Calculations with PBEsol in VASP were carried out for 10 point defects in crystals that contain oxygen. The table lists the resulting gap between filled and empty levels and outward shift of the neighbours.

| crystal | crystal structure | defect | gap between filled and empty levels (eV) | mean outward shift of neighbours (Å) |
|---|---|---|---|---|
| MgSO4 | Cmcm | S vacancy, cell of 35 atoms | 3.8 | −0.4 |
| LaNbSi2O8 | I-4m2 | Si vacancy (site 2 of 2), cell of 35 atoms | 1.3 | −0.2 |
| Zn5CdO6 | R3 | O vacancy (site 3 of 4), cell of 23 atoms | 1.0 | −0.2 |
| HfGe2SnO8 | Cmm2 | O vacancy (site 2 of 4), cell of 23 atoms | 1.1 | 0.0 |
| In2CdO4 | Imma | Cd vacancy, cell of 27 atoms | 0.0 | 0.1 |
| NaSbO2 | C2/c | Na vacancy, cell of 31 atoms | 0.0 | 0.1 |
| ZrSiO4 | I4_1/amd | Zr vacancy, cell of 35 atoms | 0.0 | 0.1 |
| AlGaIn2O6 | P-6m2 | O vacancy (next to 1 Al), cell of 29 atoms | 0.5 | 0.2 |
| LaYTa2O8 | P2 | Y-on-Ta antisite (site 2 of 2), cell of 24 atoms | 0.0 | 0.2 |
| Li2NbBiO6 | R3 | Bi vacancy, cell of 39 atoms | 0.0 | 0.3 |

As a rule, where the gap between filled and empty levels was larger, the outward shift of the neighbours was smaller. The trend did not hold for the O vacancy in AlGaIn2O6 compared with the Cd vacancy in In2CdO4. Although the O vacancy in AlGaIn2O6 had the larger gap between filled and empty levels (0.5 eV versus 0.0 eV), its outward shift of the neighbours (0.2 Å) was larger than that of the Cd vacancy in In2CdO4 (0.1 Å).